**Electron affinity, minimum direct gap and ionisation energy of films with (11-20) faces**

The table lists electron affinity, minimum direct gap and ionisation energy for 9 films with (11-20) faces, all calculated with PBEsol in SIESTA 5.4.2. These calculations use geometries relaxed earlier with PBE.

| crystal | crystal structure | film | electron affinity (eV) | minimum direct gap (eV) | ionisation energy (eV) |
|---|---|---|---|---|---|
| Ga2PN(11-20) | P3m1 | 3.6 Å | 3.2 | 2.2 | 5.38 |
| Mg4TeSe3(11-20) | R3m | 10.8 Å | 3.4 | 2.2 | 5.59 |
| LiBC(11-20) | P6_3/mmc | 6.9 Å | 3.4 | 1.0 | 4.44 |
| KSbO3(11-20) | R-3 | 5.5 Å | 3.5 | 2.4 | 5.85 |
| Ga3AlAs4(11-20) | P3m1 | 10.1 Å | 3.8 | 1.3 | 5.13 |
| Al2PN(11-20) | R3m | 6.9 Å | 3.9 | 1.3 | 5.21 |
| MgZnO2(11-20) | R-3m | 6.1 Å | 3.9 | 0.9 | 4.80 |
| AuGe2SbTe5(11-20) | P3m1 | 8.6 Å | 4.3 | 0.4 | 4.64 |
| ZnSnN2(11-20) | R3m | 8.5 Å | 4.8 | 0.3 | 5.00 |

Where the ionisation energy is higher, the minimum direct gap tends to be larger as well. Against the trend, ZnSnN2(11-20) has a minimum direct gap of 0.3 eV, smaller than the 1.0 eV of LiBC(11-20), even though its ionisation energy of 5.00 eV is higher than the 4.44 eV of LiBC(11-20).